# Crystals that contain silicon: formation energy, volume per atom and density

This table presents the formation energy, volume per atom and density of 11 crystals that contain silicon. The values were computed with r2SCAN using VASP 6.6.1.

| crystal | formation energy (eV/atom) | volume per atom (Å³) | density (g/cm³) |
|---|---|---|---|
| WSi3O8 (Immm) | -2.492 | 8.7 | 6.282 |
| SiSn3O8 (Immm) | -2.061 | 11.0 | 6.435 |
| TaNi6Ir2Si3 (Pm) | -0.457 | 12.1 | 11.477 |
| HfCoPdSi2 (Cmme) | -0.677 | 14.3 | 9.292 |
| SiGeSn4N8 (Pm) | -0.072 | 14.8 | 5.508 |
| W3Si (P4_2/nbc) | -0.044 | 15.0 | 16.054 |
| SiGeO4 (P321) | -2.386 | 16.7 | 2.727 |
| Si3P4 (Fd-3m) | -0.002 | 17.0 | 2.902 |
| Si3Ge4C (P3m1) | 0.326 | 18.9 | 4.252 |
| Si3Ge5 (P3m1) | 0.020 | 21.7 | 4.286 |
| ZnSiCl6 (P-3) | -1.133 | 23.0 | 2.764 |

At the upper end of the range of densities stands W3Si with 16.054 g/cm³, and at the lower end SiGeO4 with 2.727 g/cm³. A higher density is usually accompanied by a smaller volume per atom in this table. Not every pair follows the trend. W3Si, whose density is higher than that of WSi3O8 (16.054 g/cm³ versus 6.282 g/cm³), has a volume per atom of 15.0 Å³, which is larger than the 8.7 Å³ found for WSi3O8. The difference in density between W3Si and WSi3O8 is explained by atomic mass alone. The atoms of W3Si are heavier on average, at 144.90 u against 33.01 u, which more than offsets their larger volume per atom. A mean density of 4.193 g/cm³ is found for the 4 entries that contain germanium, against 7.887 g/cm³ for the rest of the table.